## Calculation record: band gap and effective electron mass of crystals that contain selenium

For 9 crystals that contain selenium, the band gap and effective electron mass were calculated with PBEsol, using SIESTA 5.4.2, and are listed below. Structural relaxation was done in advance, with PBE. The mean atomic mass follows from the chemical formula and is not a result of the calculations.

| crystal | structure | mean atomic mass (u) | band gap (eV) | electron mass (mₑ) |
|---|---|---|---|---|
| MgMnSe2 | R3m | 59.30 | 0.840 | 3.03 |
| Zr3HfSe8 | I-42m | 90.33 | 0.504 | 0.20 |
| Mg2Zn3SeS4 | R3m | 45.20 | 1.799 | 0.17 |
| TeSe2 | P4_32_12 | 95.18 | 0.479 | 0.22 |
| ZnCd7TeSe3S4 | Pm | 84.06 | 0.496 | 0.08 |
| Cs6ZnSe4 | P6_3mc | 107.16 | 1.497 | 0.27 |
| ScCuSe2 | I-42d | 66.61 | 1.135 | 1.13 |
| Cs5KZnSe4 | Cc | 98.63 | 1.523 | 0.26 |
| Al2Cu2TeSe3 | C2 | 68.20 | 0.926 | 0.11 |

The band gap ranges from 0.479 eV for TeSe2 to 1.799 eV for Mg2Zn3SeS4. Ordering the crystals by effective electron mass gives no recognisable order in the band gap. The 3 crystals that contain tellurium have a mean band gap of 0.634 eV, the others a mean of 1.216 eV.